Calculated volume per atom, elastic constant C11 and band gap of crystals of three elements

In a series of unnamed-code calculations with PBEsol+D3(BJ)-ATM, the volume per atom, elastic constant C11 and band gap were determined for 6 crystals of three elements, and the table summarizes the outcome.

| crystal | volume per atom (Å³) | C11 (GPa) | band gap (eV) |
|---|---|---|---|
| CaMg2Bi2 (P-3m1) | 28.2 | 78.89 | 0.588 |
| CaMg2Sb2 (P-3m1) | 26.6 | 89.85 | 0.620 |
| NaMgAs (P4/nmm) | 21.6 | 86.44 | 1.190 |
| Al3AsP2 (P3m1) | 20.8 | 153.06 | 1.179 |
| NaMgP (P4/nmm) | 20.2 | 95.21 | 1.825 |
| ZrGeO4 (I-4m2) | 12.3 | 317.64 | 3.153 |

Within the table, ZrGeO4 has the highest elastic constant C11, at 317.64 GPa, while CaMg2Bi2 has the lowest, at 78.89 GPa. The elastic constant C11 and the volume per atom broadly move in opposite directions, so that crystals whose elastic constant C11 is higher usually have a smaller volume per atom. One pair that departs from this trend is CaMg2Sb2 and NaMgAs. Although the elastic constant C11 of CaMg2Sb2 is higher (89.85 GPa compared with 86.44 GPa), its volume per atom of 26.6 Å³ is larger than the 21.6 Å³ found for NaMgAs. Measured band gaps are usually larger than those calculated with PBEsol+D3(BJ)-ATM.